Logged here are 17 crystals that contain lithium with their minimum direct gap, effective electron mass and formation energy, computed at the PBE level using CP2K. A caution: some of these crystals exist only on paper, and calculations like these cannot show whether they can be made.

| crystal | structure | minimum direct gap (eV) | electron mass (mₑ) | formation energy (eV/atom) |
|---|---|---|---|---|
| Li6CdCl8 | Fm-3m | 4.2 | 0.46 | -1.7271 |
| Li2ZrAlBO6 | R3m | 3.1 | 0.56 | -2.4584 |
| Li2TaAsO6 | R3 | 3.0 | 0.73 | -2.0959 |
| LiTaO3 | P4/mbm | 2.9 | 0.46 | -2.7247 |
| Li4AgI5 | R-3m | 2.9 | 0.61 | -1.1355 |
| Li2AlInS4 | I-4 | 2.8 | 0.37 | -1.1435 |
| LiYSO | P3m1 | 2.7 | 0.80 | -2.3109 |
| Li2GaInO4 | P2/m | 2.6 | 0.34 | -1.7651 |
| Li6HgCl8 | Fm-3m | 2.5 | 0.49 | -1.6126 |
| Li8Se3O | Pm-3m | 2.5 | 0.41 | -1.2882 |
| LiYTe2 | R3m | 2.0 | 2.38 | -1.0485 |
| KLiZrS3 | Cmcm | 1.6 | 0.59 | -1.5105 |
| NaLiBi2O6 | R3 | 1.3 | 0.38 | -1.1101 |
| LiBiO3 | R-3 | 1.2 | 0.35 | -1.1255 |
| CaLi3MnN3 | R-3 | 1.1 | 1.51 | -0.7008 |
| LiZr2AsO6 | P4/mmm | 1.1 | 0.43 | -2.0787 |
| LiVS3 | R3c | 0.6 | 1.21 | -0.7640 |

Effective electron mass runs from 0.34 mₑ for Li2GaInO4 up to 2.38 mₑ for LiYTe2. No obvious pattern links the effective electron mass of these crystals to their formation energy.